In this section I turn to 9 films that contain sodium. Their band gap and surface energy, as listed below, come from calculations with LDA that I carried out in CP2K.

| crystal | crystal structure | film | band gap (eV) | surface energy (J/m²) |
|---|---|---|---|---|
| NaAlSi(100) | P4/nmm | 6.2 Å | 0.000 | 0.826 |
| Na3Bi(10-10) | P6_3/mmc | 14.0 Å | 0.000 | 0.714 |
| NaMgSb(001) | P4/nmm | 7.6 Å | 1.210 | 0.304 |
| NaYAsBr(11-20) | R3m | 8.2 Å | 1.487 | 0.824 |
| NaBiS2(11-20) | R-3m | 8.0 Å | 1.554 | 0.585 |
| NaSbO2(001) | C2/c | 8.7 Å | 1.609 | 0.593 |
| NaNO2(010) | Imm2 | 8.1 Å | 1.725 | 0.540 |
| Na2Se(110) | antifluorite | 9.7 Å | 1.942 | 0.452 |
| Na2Te(111) | antifluorite | 4.1 Å | 2.221 | 0.278 |

NaAlSi(100) and NaYAsBr(11-20) have nearly the same surface energy, 0.826 J/m² and 0.824 J/m², but clearly different band gaps: 0.000 eV and 1.487 eV. I find that surface energy and band gap tend to move in opposite directions: where the surface energy is higher, the band gap is usually smaller. A counterexample: NaSbO2(001) (surface energy 0.593 J/m², band gap 1.609 eV) and NaMgSb(001) (surface energy 0.304 J/m², band gap 1.210 eV). The surface energy of NaSbO2(001) is higher, yet its band gap is larger.